For 13 crystals of three elements, Fermi velocity, degree of spin polarisation near the Fermi level and maximum atomic spin moment were computed using PBEsol in the unnamed code, and the results are collected below.

```
crystal                mean Fermi velocity (×10⁵ m/s)  degree of spin polarisation (%)  max. spin moment of an atom (μB)
KErH2 (P-3m1)                                   0.949                               64                              2.46
VNiSi (half-Heusler)                            1.445                               78                              0.67
Fe2CoRu (P4/mmm)                                2.415                               11                              2.57
FeCo2Ni (Pmmm)                                  2.587                               67                              2.46
NaTiSe2 (R-3m)                                  2.868                               22                              0.39
Co2RhW (P4/mmm)                                 2.887                                7                              0.34
MnCrSe2 (P-3m1)                                 2.979                               65                              3.64
ScCrH2 (Pmmm)                                   3.209                               13                              1.71
FeNiCu (P3m1)                                   3.628                               43                              2.41
CoCuAg (P3m1)                                   3.693                               64                              1.68
MnRh2Ge (Heusler)                               3.793                                8                              3.59
TaCrN2 (R-3m)                                   5.477                                9                              1.61
MnNiSb (half-Heusler)                           8.121                               95                              3.53
```

Within this set, the Fermi velocity cannot be read off from the maximum atomic spin moment. The 3 crystals that contain manganese have a mean Fermi velocity of 4.964 ×10⁵ m/s. The others average 2.916 ×10⁵ m/s.